Computed values of density and formation energy for crystals of space group P4/mmm

I used MACE 0.3.16 with MACE-MPA-0 to calculate the density and formation energy for 14 crystals of space group P4/mmm. The table gives the values I obtained. Calculations like these do not show whether all of these crystals can actually be made, and some of them exist only on paper.

| crystal | density (g/cm³) | formation energy (eV/atom) |
|---|---|---|
| La2AlGaO6 | 6.769 | -3.12 |
| RbLaSi2O6 | 5.940 | -2.64 |
| Li2TaNbO6 | 5.060 | -2.60 |
| La2AlBiO6 | 7.128 | -2.52 |
| Zr3SnPb2O9 | 7.103 | -2.50 |
| Ba2TiPbO6 | 7.043 | -2.49 |
| CsTi2BiO6 | 6.917 | -2.41 |
| CuHgPb2O4 | 9.031 | -0.85 |
| ErGa5Co | 7.909 | -0.47 |
| Al3Ni9C | 7.162 | -0.37 |
| FeGe2 | 7.686 | -0.04 |
| Fe4Co3Ni | 8.144 | -0.02 |
| In2CoNi | 9.338 | 0.01 |
| TiW | 11.869 | 0.17 |

I found the highest density for TiW, at 11.869 g/cm³, while the lowest belongs to Li2TaNbO6, at 5.060 g/cm³. When I compared the formation energy with the density, a higher formation energy was most of the time linked to a higher density. For CsTi2BiO6 and La2AlBiO6, the relation is reversed. The formation energy of CsTi2BiO6 is higher (-2.41 eV/atom against -2.52 eV/atom), but its density is lower (6.917 g/cm³ against 7.128 g/cm³). Likewise, FeGe2 has a higher formation energy than CuHgPb2O4 (-0.04 eV/atom and -0.85 eV/atom), while the density I calculated for FeGe2, 7.686 g/cm³, is lower than the 9.031 g/cm³ I got for CuHgPb2O4.